**Computed transverse speed of sound, elastic constant C44 and longitudinal speed of sound in crystals that contain molybdenum**

Here are the transverse speed of sound, elastic constant C44 and longitudinal speed of sound I got for 13 crystals that contain molybdenum. All values were calculated in VASP with PBEsol.

```
crystal	transverse speed of sound (km/s)	C44 (GPa)	longitudinal speed of sound (km/s)
TaMo2CN2 (P3m1)	4.417	193.72	7.682
PtWMo2 (P4/mmm)	2.891	192.92	5.517
TiRu6Mo (P4/mmm)	3.586	183.55	6.602
ZrMoC2 (P4/mmm)	4.935	166.52	8.350
TaWMoN3 (R3)	3.852	163.33	6.913
Rh5Mo (P-62m)	3.349	109.39	6.284
TaMo2 (P4/mmm)	2.892	90.71	5.592
Al2Mo (P6/mmm)	3.614	63.16	6.823
VMo (CsCl type)	2.980	53.43	6.315
TiTa2Mo3 (P4/mmm)	2.161	41.05	4.975
MoO2 (Fd-3m)	2.253	27.85	4.881
K3Mo2ClO7 (P6_3/mmc)	1.841	8.64	3.634
CaMoSe4 (I4_1/a)	1.295	5.24	3.194
```

There was a general tendency for a higher longitudinal speed of sound to go with a higher transverse speed of sound. VMo and Rh5Mo did not fit this. The longitudinal speed of sound of VMo was higher (6.315 km/s against 6.284 km/s), but its transverse speed of sound was lower, 2.980 km/s against 3.349 km/s. Of all the crystals in the table, ZrMoC2 came out with the highest transverse speed of sound, 4.935 km/s, while CaMoSe4 came out with the lowest transverse speed of sound, 1.295 km/s.

The calculations did not establish that every crystal here can be made. Several are known only on paper.